# Change in volume per atom and distance to the site's neighbours of point defects in crystals that contain tin

Listed below are change in volume per atom and distance to the site's neighbours for 15 point defects in crystals that contain tin. None of the values is measured, since all come from PBEsol calculations in GPAW.

| crystal | crystal structure | defect | change in volume (%) | mean distance to neighbours (Å) |
|---|---|---|---|---|
| GeSn3Te4 | Cm | 12.5% As, +1.2% biaxial strain in the (10-10) plane | -2.6 | 2.97 |
| Li2Sn5 | P4/mbm | In-doped, cell of 28 atoms | 2.3 | 3.20 |
| Ge3Sn | P-6m2 | 12.5% In | -0.1 | 2.62 |
| GeSnO4 | Cmmm | In-doped, cell of 24 atoms | 1.5 | 2.11 |
| SnPbTeSe | R3m | 14.3% Sb | -0.3 | 3.06 |
| SnSeS | I4_1md | In-doped, cell of 24 atoms | -0.6 | 2.69 |
| Si5Ge2SnC4 | P3m1 | 25% P | 0.7 | 2.21 |
| CuAu5Sn6 | P-3m1 | 20% Pd | -2.8 | 2.75 |
| Ge5Sn3 | Pm | 16.7% Ga | -2.8 | 2.49 |
| Si2GeSn | P3m1 | Sb-doped, cell of 36 atoms | 0.2 | 2.60 |
| SiGeSn | P3m1 | P-doped, cell of 36 atoms | -0.3 | 2.50 |
| SiSn | P-6m2 | 5.56% Pb | 0.5 | 2.70 |
| Sn4Se3S5 | Cm | 12.5% Bi | 1.7 | 2.76 |
| SiGe5Sn2 | I-4 | Al-doped, cell of 32 atoms | 0.5 | 2.47 |
| CdSnAs2 | I-42d | 25% Al | -0.7 | 2.49 |

The distance to the site's neighbours ranges from 2.11 Å for In-doped GeSnO4 to 3.20 Å for In-doped Li2Sn5. The table shows no clear relation between the distance to the site's neighbours and the change in volume per atom.